### Table of maximum shift of a host atom, outward shift of the neighbours and density of states near the Fermi level for point defects in crystals that contain titanium

The table contains 8 point defects in crystals that contain titanium. For each crystal it shows the maximum shift of a host atom, outward shift of the neighbours and density of states near the Fermi level, calculated with PBEsol in the unnamed plane-wave code.

| crystal | crystal structure | defect | max. shift of a host atom (Å) | mean outward shift of neighbours (Å) | DOS within 0.4 eV of the Fermi level (states/eV per atom) |
|---|---|---|---|---|---|
| HfTi2WO8 | Pmm2 | O vacancy (next to 1 Hf and 2 Ti), cell of 23 atoms | 0.133 | 0.04 | 0.21 |
| Ti4NbN5 | R-3m | Nb-on-Ti antisite (site 2 of 2), cell of 40 atoms | 0.075 | 0.04 | 0.41 |
| ZrTi3Si8 | Cm | Si vacancy (site 1 of 6), cell of 23 atoms | 0.271 | -0.05 | 0.34 |
| TiNbSi4 | Amm2 | Si vacancy (site 2 of 4), cell of 29 atoms | 0.264 | -0.06 | 0.32 |
| TiMo8 | I4/mmm | Ti-on-Mo antisite (next to 6 Mo and 2 Ti), cell of 27 atoms | 0.026 | 0.02 | 0.62 |
| TiTa2NbCo8 | P3m1 | Nb-on-Ta antisite (next to 12 Co, 1 Nb and 3 Ti), cell of 36 atoms | 0.015 | 0.00 | 1.40 |
| TiMoSi2C4 | P3m1 | C-on-Si antisite (site 2 of 2), cell of 32 atoms | 0.288 | -0.23 | 0.37 |
| ZrTi3Si4 | Pm | Zr-on-Ti antisite (site 2 of 3), cell of 32 atoms | 0.074 | 0.05 | 0.38 |

Among these crystals, the maximum shift of a host atom ranges from 0.015 Å for the Nb-on-Ta antisite in TiTa2NbCo8 to 0.288 Å for the C-on-Si antisite in TiMoSi2C4. As a rule of thumb for this table, the higher the density of states near the Fermi level, the smaller the maximum shift of a host atom. Not every pair of crystals follows it. The C-on-Si antisite in TiMoSi2C4 and the O vacancy in HfTi2WO8 do not follow this tendency. The C-on-Si antisite in TiMoSi2C4 has the higher density of states near the Fermi level (0.37 states/eV per atom against 0.21 states/eV per atom), but its maximum shift of a host atom is larger (0.288 Å against 0.133 Å). If we take the 4 crystals that contain silicon, their average maximum shift of a host atom is 0.224 Å. The remaining crystals average 0.062 Å.